Crystals of space group I4mm, with calculated volumes per atom

The table below gives volumes per atom for 11 crystals of space group I4mm, calculated with PET-MAD-S 1.6+D3(BJ) using UPET 0.3.1. No calculation went into the mean atomic mass. It is derived from the formula of each crystal.

| crystal | mean atomic mass (u) | volume per atom (Å³) |
|---|---|---|
| TaNbO5 | 50.55 | 18.7 |
| Sc4Al2GaN7 | 28.68 | 10.1 |
| ScAlInN3 | 38.13 | 10.7 |
| ZrTiPb2O6 | 64.95 | 13.4 |
| Zr3HfSi4S4 | 57.73 | 16.7 |
| TaVO5 | 44.56 | 16.8 |
| Ca3TaBiO7 | 51.85 | 15.8 |
| Ti2SnPbO6 | 51.76 | 12.9 |
| TaSbO5 | 54.67 | 18.2 |
| HCl | 18.23 | 18.4 |
| YScAlN3 | 33.81 | 11.7 |

Sorting by mean atomic mass does not put the crystals in any recognisable order of volume per atom. The volume per atom ranges from 10.1 Å³ for Sc4Al2GaN7 to 18.7 Å³ for TaNbO5. The 3 crystals that contain aluminium have a mean volume per atom of 10.8 Å³. The others have a mean of 16.4 Å³.